### Formation energy and band gap of crystals of space group Cm

I ran 11 crystals of space group Cm through Quantum ESPRESSO at the PBEsol level. The table gives their formation energy and band gap. The mean atomic mass is not a result of the runs. It comes from the formula. With PBEsol, band gaps usually come out smaller than the measured values.

```
crystal      formation energy (eV/atom)  band gap (eV)  mean atomic mass (u)
Si3GeSn2                           0.10          0.000                 65.72
Ga3In3Sb2P4                       -0.18          0.163                 76.75
ZnCoSe2                           -0.25          0.000                 70.56
Sc2AlGaN4                         -1.38          0.938                 30.33
AlB3AsN3                          -0.55          0.000                 22.04
CdCu3O4                           -0.54          0.000                 45.88
Ga4InAs2P3                        -0.32          0.769                 63.65
Si9C                               0.10          0.000                 26.48
Y3Sc2Al3N8                        -1.54          0.458                 34.35
LiInMoO4                          -1.78          2.406                 40.24
ScAl7N8                           -1.50          3.912                 21.62
```

Band gap and formation energy tend to go opposite ways. Where the band gap is larger, the formation energy is usually lower. The trend breaks for Ga3In3Sb2P4 and AlB3AsN3. Their band gaps are 0.163 eV and 0.000 eV, their formation energies -0.18 eV/atom and -0.55 eV/atom. So Ga3In3Sb2P4 has the larger band gap but a higher formation energy. Group the crystals by whether they contain scandium. The 3 that do have a mean band gap of 1.769 eV. The others come to 0.417 eV.